### Comparing point defects in crystals that contain cobalt by outward shift of the neighbours and maximum atomic spin moment

For 11 point defects in crystals that contain cobalt, the table gives the outward shift of the neighbours and maximum atomic spin moment as calculated with PBE. The calculations were run in VASP.

```
crystal,crystal structure,defect,mean outward shift of neighbours (Å),max. spin moment of an atom (μB)
CoPd,R-3m,"Pd vacancy, cell of 31 atoms",-0.061,1.93
Al2CoRh,P4/mmm,"Al vacancy, cell of 31 atoms",-0.017,0.00
HfCo2,cubic Laves,"Co-on-Hf antisite, cell of 24 atoms",-0.052,1.23
Fe2Co2NiPt,P4mm,"Ni vacancy, cell of 23 atoms",-0.044,2.87
ZnCoO3,R-3,"Co vacancy, cell of 39 atoms",0.214,0.99
TiCrCo4,F-43m,"Ti-on-Co antisite, cell of 24 atoms",0.019,2.59
TiNbCo4,F-43m,"Co-on-Ti antisite, cell of 24 atoms",-0.037,1.19
Fe3Co2Ni,Cmmm,"Fe-on-Co antisite, cell of 24 atoms",0.002,2.74
KCoO2,I-42d,"O vacancy, cell of 31 atoms",0.321,2.21
AlCo,CsCl type,"Al-on-Co antisite, cell of 32 atoms",0.088,0.10
LuYCo4,F-43m,"Y vacancy, cell of 23 atoms",-0.063,1.49
```

For these crystals, the outward shift of the neighbours does not follow the maximum atomic spin moment in any clear way. Of the crystals in the table, the O vacancy in KCoO2 has the largest outward shift of the neighbours, at 0.321 Å, and the Y vacancy in LuYCo4 has the smallest, at −0.063 Å.